Table of distance to the site's neighbours and change in volume per atom: silicon-doped crystals

The table below lists the distance to the site's neighbours and change in volume per atom of 11 silicon-doped crystals, calculated at the MACE-MPA-0 level with MACE.

| crystal | crystal structure | defect | mean distance to neighbours (Å) | change in volume (%) |
|---|---|---|---|---|
| Al4CuRu | R-3m | Si-doped, cell of 24 atoms | 2.383 | -1.532 |
| Al2GaP3 | P3m1 | Si-doped, cell of 24 atoms | 2.305 | -1.044 |
| Na3BN2 | P2_1/c | Si-doped, cell of 24 atoms | 1.649 | 6.227 |
| InBP2 | R3m | Si-doped, −1% biaxial strain in the (0001) plane, cell of 28 atoms | 2.189 | -0.129 |
| GaInCu2Se4 | I-4 | Si-doped, cell of 32 atoms | 2.371 | -0.466 |
| NaSnP | Cmc2_1 | Si-doped, +1% biaxial strain in the (10-10) plane, cell of 24 atoms | 2.829 | 0.753 |
| C | diamond | Si-doped, cell of 32 atoms | 1.765 | 4.733 |
| InN | zinc blende | Si-doped, cell of 32 atoms | 1.806 | -3.621 |
| Li3AlH6 | R-3 | Si-doped, cell of 40 atoms | 1.641 | -0.703 |
| Ga4AsP3 | R-3m | Si-doped, cell of 32 atoms | 2.371 | -0.386 |
| Al2Os | I4/mmm | Si-doped, −1.6% biaxial strain in the (001) plane, cell of 48 atoms | 2.779 | -0.386 |

No clear trend links distance to the site's neighbours with change in volume per atom across these crystals. The distance to the site's neighbours ranges from 1.641 Å for Si-doped Li3AlH6 to 2.829 Å for Si-doped NaSnP.